The table below lists the formation energy and density of 8 crystals of space group R3m, all calculated with LDA in CP2K 2026.2.

```json
[
  {"crystal": "Bi7Sb", "formation energy (eV/atom)": 0.01, "density (g/cm³)": 9.786},
  {"crystal": "HgTe2C", "formation energy (eV/atom)": 0.97, "density (g/cm³)": 8.301},
  {"crystal": "BiAsTeSe2", "formation energy (eV/atom)": -0.20, "density (g/cm³)": 7.220},
  {"crystal": "Ga7AsN6", "formation energy (eV/atom)": -0.57, "density (g/cm³)": 6.172},
  {"crystal": "ZnSnAs2", "formation energy (eV/atom)": -0.12, "density (g/cm³)": 5.718},
  {"crystal": "Ga2TeSe", "formation energy (eV/atom)": -0.42, "density (g/cm³)": 5.456},
  {"crystal": "Zn7Se3S4", "formation energy (eV/atom)": -0.82, "density (g/cm³)": 4.878},
  {"crystal": "Ga5AsP3N", "formation energy (eV/atom)": -0.31, "density (g/cm³)": 4.774}
]
```

The highest formation energy in the table was found for HgTe2C, at 0.97 eV/atom. The lowest formation energy was that of Zn7Se3S4, at -0.82 eV/atom. In most cases, a crystal with a higher density also showed a higher formation energy. One case ran the other way: Ga7AsN6, with the higher density (6.172 g/cm³ against 4.774 g/cm³ for Ga5AsP3N), had a formation energy of -0.57 eV/atom, lower than the -0.31 eV/atom of Ga5AsP3N. The 3 crystals that contain tellurium had a mean formation energy of 0.12 eV/atom. The others had a mean of -0.36 eV/atom. With LDA, calculated volumes usually came out a little small and the densities correspondingly a little high.